The table lists the shear modulus and lattice parameter a of 6 crystals of space group P6_422, calculated with r2SCAN in the unnamed plane-wave code. Values of mean atomic mass follow from each formula and are not outputs of the calculations.

| crystal | mean atomic mass (u) | shear modulus (GPa) | a (Å) |
|---|---|---|---|
| WPb2 | 199.41 | 36.25 | 5.512 |
| WSn2 | 140.42 | 77.49 | 5.197 |
| NbSi2 | 49.69 | 152.00 | 4.796 |
| TaSi2 | 79.04 | 156.98 | 4.780 |
| VSi2 | 35.70 | 162.84 | 4.532 |
| WSi2 | 80.00 | 165.95 | 4.580 |

The highest shear modulus in the table belongs to WSi2 (165.95 GPa), the lowest to WPb2 (36.25 GPa). As a tendency, lattice parameter a and shear modulus move in opposite directions across these crystals.

The tendency does not hold for WSi2 and VSi2. With 4.580 Å against 4.532 Å, WSi2 leads in lattice parameter a, while its shear modulus of 165.95 GPa is higher than the 162.84 GPa of VSi2. In the series VSi2 162.84 GPa, NbSi2 152.00 GPa, TaSi2 156.98 GPa, one element moves down its group, but the shear modulus neither rises nor falls throughout. A mean shear modulus of 93.23 GPa holds for the 3 crystals that contain tungsten, and a mean of 157.27 GPa for all others.